The table lists the band gaps of 15 crystals that contain gallium, calculated with HSE06 in VASP. The crystal structures were relaxed beforehand with PBEsol. The mean atomic mass is obtained from the formula alone and is not an outcome of the calculations.

```
crystal,structure,band gap (eV),mean atomic mass (u)
Ga3SbN2,I-4m2,0.00,59.8
GaSbAs2,Pm,0.15,85.3
Ga4InSbP4,R3m,0.40,63.9
Al4Ga2As5N,P3m1,0.43,53.0
Ga4PN3,P-43m,0.69,44.0
GaAgTe2,I-42d,1.13,108.2
Al2GaInAs3P,Amm2,1.34,61.8
GaCuW2O8,P2,1.37,52.4
Y2ScGaN4,R-3m,1.57,43.6
Al2GaAs3,P3m1,1.99,58.1
GaAl3As4,Pmm2,2.12,56.3
Al4GaAs5,I-4,2.13,55.2
Sr2GaSbO6,Fm-3m,2.81,46.3
AlGaCu2O4,P-31m,2.98,36.0
LiGaO2,P4_12_12,5.08,27.2
```

LiGaO2 has the largest band gap in the table (5.08 eV). The smallest band gap is found for Ga3SbN2 (0.00 eV). In most of the table, where the band gap is larger, the mean atomic mass is lower. The tendency does not hold for Al2GaAs3 and Ga4PN3. The band gap of Al2GaAs3, 1.99 eV, is larger than that of Ga4PN3, 0.69 eV, but its mean atomic mass, 58.1 u, is higher than the 44.0 u of Ga4PN3. Averaged over the 4 crystals that contain oxygen, the band gap is 3.06 eV, compared with 1.09 eV for the rest.